Formation energy and volume per atom for a set of crystals that contain silicon

For 11 crystals that contain silicon I computed formation energy and volume per atom at the PBE level in the unnamed plane-wave code. The table gives the values. The mean atomic mass is given by the formula and was not part of the calculations.

```
crystal,structure,mean atomic mass (u),formation energy (eV/atom),volume per atom (Å³)
Si9Sn,R3m,37.1,0.073,21.791
Cd2SiO4,Pbam,45.3,-1.613,11.178
Ti3TaSi8,Cm,45.8,-0.499,14.507
HfMoSi2C4,P3m1,47.3,0.058,12.487
Ni7Si4,P-6m2,47.6,-0.466,11.573
SiGe,P3m1,50.4,0.026,21.975
Si2Sn,P3m1,58.3,0.160,25.316
Si4Ge5Pb2C,P3m1,75.2,0.420,22.948
Pd2SiGe,Pmm2,78.4,-0.325,16.869
Pt8Si7Ge,Pm,114.4,-0.639,15.582
Pd2Pt2SiGe,P-6m2,117.3,-0.324,15.034
```

- Of all the crystals, Si2Sn has the largest volume per atom, at 25.316 Å³, and Cd2SiO4 has the smallest, at 11.178 Å³.
- Sorting by formation energy shows a tendency: the crystals with a higher formation energy mostly have a larger volume per atom.
- An exception is HfMoSi2C4: its formation energy (0.058 eV/atom) is higher than that of Pd2SiGe (-0.325 eV/atom), yet its volume per atom (12.487 Å³) is smaller than that of Pd2SiGe (16.869 Å³).